The table below lists the lattice parameter c and density of 12 crystals with the wurtzite structure. All values were calculated with revTPSS in VASP.

```
crystal  c (Å)  density (g/cm³)
SiC      5.049             3.22
AlN      4.994             3.24
GaAs     6.581             5.27
GaSb     7.109             5.54
MgSe     6.817             3.23
CdTe     7.578             5.66
PaN      6.558            11.21
CdS      6.780             4.66
InN      5.752             6.73
ZnO      5.222             5.65
AlSb     7.171             4.19
GaN      5.201             6.04
```

If the lattice parameter c and the density of the crystals are compared, no clear pattern is found. The series AlN 3.24 g/cm³, GaN 6.04 g/cm³, InN 6.73 g/cm³ shows what happens when one element is moved down its group of the periodic table: the density increases at every step. GaAs and PaN have nearly the same lattice parameter c, 6.581 Å and 6.558 Å, but clearly different values of density: 5.27 g/cm³ for GaAs and 11.21 g/cm³ for PaN. The highest density in the table is found for PaN (11.21 g/cm³), and the lowest density for SiC (3.22 g/cm³).